**Calculated ionisation energy and electron affinity of films that contain tellurium**

The table covers 9 films that contain tellurium. Their ionisation energy and electron affinity were obtained from calculations with revPBE in GPAW. Structure relaxation was done separately, with PBEsol, before these calculations.

```
crystal             crystal structure                    film  ionisation energy (eV)  electron affinity (eV)
WSnTe2S2(110)                    Imm2                  10.7 Å                   4.692                   4.576
Ge3Sn3Te3SeS2(010)                 Cm                  12.4 Å                   4.489                   3.716
ZnCdTeSe(11-20)                  P3m1                   8.5 Å                   5.344                   3.598
ZnSnTeC(11-20)                    R3m                   3.8 Å                   4.924                   3.573
Zn2TeS(11-20)                     R3m                   8.1 Å                   5.386                   3.384
Mg2Zn2TeSe3(11-20)                  –  8 Å, Te at the surface                   5.847                   3.340
Zn2TeSe(110)                        –  8 Å, Te at the surface                   4.936                   3.129
SnTe(001)                   rock salt                   6.3 Å                   3.725                   3.103
MgZnCdTe3(10-10)               P6_3mc                   3.9 Å                   5.223                   2.938
```

WSnTe2S2(110) marks the upper end of the electron affinity range with 4.576 eV, and MgZnCdTe3(10-10) the lower end with 2.938 eV. No systematic dependence of the ionisation energy on the electron affinity is apparent. Zn2TeSe(110) and SnTe(001) are close in electron affinity, at 3.129 eV and 3.103 eV, yet their ionisation energy differs markedly, 4.936 eV for Zn2TeSe(110) and 3.725 eV for SnTe(001).